**Calculated volume per atom, density and formation energy of crystals that contain titanium**

The table lists the volume per atom, density and formation energy of 17 crystals that contain titanium, calculated with LDA in Quantum ESPRESSO. The mean atomic mass was obtained from the formula of each crystal, not calculated.

```
crystal,volume per atom (Å³),density (g/cm³),mean atomic mass (u),formation energy (eV/atom)
Ti2In (I4/mmm),17.410,6.694,70.18,-0.19
Ti3Hg (Cu3Au type),16.378,8.725,86.05,-0.16
TiPtSi (half-Heusler),16.249,9.233,90.34,-1.00
TiSi (NiAs type),15.996,3.942,37.98,-0.42
TiMo (Cmme),15.366,7.771,71.91,-0.04
TiAlW2 (Heusler),14.836,12.383,110.63,0.18
TiAlMo2 (Heusler),14.724,7.521,66.69,-0.01
Ti3AlC (Pm-3m),13.846,4.380,36.52,-0.65
Ca2TiGeN4 (I-4),13.261,4.018,32.09,-1.29
ZrTiPb2O6 (Pmm2),13.166,8.192,64.95,-2.72
TiVSi4 (Amm2),12.984,4.501,35.19,-0.52
Sr2TiSnO6 (P4/mmm),12.263,5.928,43.78,-3.05
KBaTi2O6 (P4/mmm),11.982,5.102,36.82,-3.07
Ti3SiC4 (P-43m),11.967,3.811,27.47,-0.03
SrCaTi2O6 (Fm-3m),11.267,4.708,31.94,-3.54
Ti2Ta2PN3 (I4/mmm),11.027,9.988,66.33,-1.28
ZrTiO4 (Pc),10.533,5.336,33.85,-3.63
```

Across the table, a higher mean atomic mass and a higher density generally occur together. Exceptions exist. One is TiSi, whose mean atomic mass of 37.98 u is higher than the 31.94 u of SrCaTi2O6, while its density of 3.942 g/cm³ is lower than the 4.708 g/cm³ of SrCaTi2O6.

The atoms in TiSi take up more room than those in SrCaTi2O6, at 15.996 Å³ per atom against 11.267 Å³. That is why TiSi is the less dense crystal despite its heavier atoms. The highest density in the table belongs to TiAlW2 (12.383 g/cm³), the lowest density to Ti3SiC4 (3.811 g/cm³).

These results do not establish that every crystal listed can be made. Some exist only as computed structures.